## Minimum direct gaps of crystals that contain tellurium

The rows hold 8 crystals that contain tellurium. Their minimum direct gaps are calculated values, obtained with HSE06 in VASP. The geometries come from an earlier relaxation with r2SCAN. The mean atomic mass is not a calculated result. It follows from the formula.

```
crystal       structure  mean atomic mass (u)  minimum direct gap (eV)
Ga2TeS             Fmmm                    75                      0.3
Pb3Te2Se         I4/mmm                   159                      0.9
PbTe          rock salt                   167                      1.2
ZrRuTe     half-Heusler                   107                      1.7
Zn4TeSeS2            Cm                    67                      2.0
Mg5CdTe6           P31m                    83                      2.9
TeSeO4             Ima2                    45                      4.3
Li2TiTeO6            R3                    29                      4.4
```

No crystal in the table exceeds Li2TiTeO6 in minimum direct gap, at 4.4 eV. None falls below Ga2TeS, at 0.3 eV. Crystals with a higher mean atomic mass tend to have a smaller minimum direct gap. Compare PbTe with Ga2TeS. The mean atomic mass is 167 u for PbTe and 75 u for Ga2TeS. The minimum direct gap is 1.2 eV and 0.3 eV. So PbTe has the higher mean atomic mass and yet the larger minimum direct gap.